### Change in volume per atom and distance to the site's neighbours across a set of point defects in crystals that contain gallium

This section collects the change in volume per atom and distance to the site's neighbours of 15 point defects in crystals that contain gallium. Every value was obtained from PBEsol calculations carried out in VASP 6.6.1.

```
crystal	crystal structure	defect	change in volume (%)	mean distance to neighbours (Å)
AlGaO3	R32	F-doped, cell of 40 atoms	2.2	2.092
LuGaO3	P3m1	25% Zr, −3.6% biaxial strain in the (0001) plane	6.7	2.101
GaIn2AsP2	P3m1	16.7% Si	-0.4	2.452
GaAlP2	P-4m2	Mg-doped, cell of 32 atoms	1.1	2.484
Ga2SbAs	R3m	S-doped, cell of 28 atoms	0.5	2.518
AlGaAu	R-3m	Pt-doped, cell of 24 atoms	-0.7	2.548
GaCuSe2	I-42d	25% Mg	5.8	2.568
GaIn3Sb2As2	P3m1	Ge-doped, cell of 32 atoms	0.3	2.621
ZnAl2Ga2Pt	R3m	12.5% Cd	1.2	2.644
Ga5As4P	R3m	25% Bi	7.5	2.654
GaInP2	P3m1	Pb-doped, cell of 32 atoms	1.0	2.656
Ga2In4As3P3	P3m1	Se-doped, cell of 36 atoms	1.3	2.665
Ti5Ga3	P6_3/mcm	8.33% Zn	-0.1	2.759
AlGa3Sb4	Amm2	8.33% Pb	2.5	2.922
GaInSb2	P3m1	16.7% Pb	3.3	2.959
```

At 2.959 Å, the distance to the site's neighbours of GaInSb2 with 16.7% Pb is largest among these crystals, and at 2.092 Å, that of F-doped AlGaO3 is smallest. Comparing the distance to the site's neighbours with the change in volume per atom across the table reveals no clear trend. For the 4 crystals that contain antimony, the distance to the site's neighbours averages 2.755 Å. The remaining entries average 2.511 Å. The distance to the site's neighbours is nearly identical for ZnAl2Ga2Pt with 12.5% Cd and Ga5As4P with 25% Bi, at 2.644 Å and 2.654 Å, but their change in volume per atom differs markedly, being 1.2 % and 7.5 % respectively.